**Volume per atom, effective electron mass and band gap in crystals that contain bismuth, calculated values**

Listed below are 12 crystals that contain bismuth with their volume per atom, effective electron mass and band gap, all calculated in GPAW with LDA.

| crystal | structure | volume per atom (Å³) | electron mass (mₑ) | band gap (eV) |
|---|---|---|---|---|
| BiAsTeSe2 | R3m | 25.7 | 0.11 | 0.297 |
| CsBiSe2 | R-3m | 31.9 | 0.16 | 0.958 |
| BiSbTe2S | R3m | 28.6 | 0.26 | 0.360 |
| Bi2Se3 | Pnma | 26.4 | 0.27 | 0.796 |
| CuBiPCl | P3m1 | 20.4 | 0.27 | 0.311 |
| CaMg2Bi2 | P-3m1 | 28.4 | 0.28 | 0.609 |
| NbRuBi | half-Heusler | 19.7 | 0.29 | 0.376 |
| BaLiBi | P6_3/mmc | 31.2 | 0.30 | 0.366 |
| Bi2O3 | Fd-3m | 16.6 | 0.53 | 2.447 |
| GaWBiO6 | P312 | 12.3 | 0.64 | 1.418 |
| Cs2RbBiF6 | Fm-3m | 21.8 | 0.97 | 4.462 |
| Cs2NaBiF6 | Fm-3m | 17.8 | 1.26 | 4.848 |

Where the effective electron mass is larger, the band gap is usually larger as well. BaLiBi has a larger effective electron mass than CsBiSe2 (0.30 mₑ against 0.16 mₑ). Its band gap, at 0.366 eV, is nevertheless smaller than the 0.958 eV of CsBiSe2.

At 1.26 mₑ, the effective electron mass of Cs2NaBiF6 is the largest in the table. That of BiAsTeSe2, at 0.11 mₑ, is the smallest. Averaged over the 3 crystals that contain caesium, the effective electron mass is 0.80 mₑ, against 0.33 mₑ for the rest.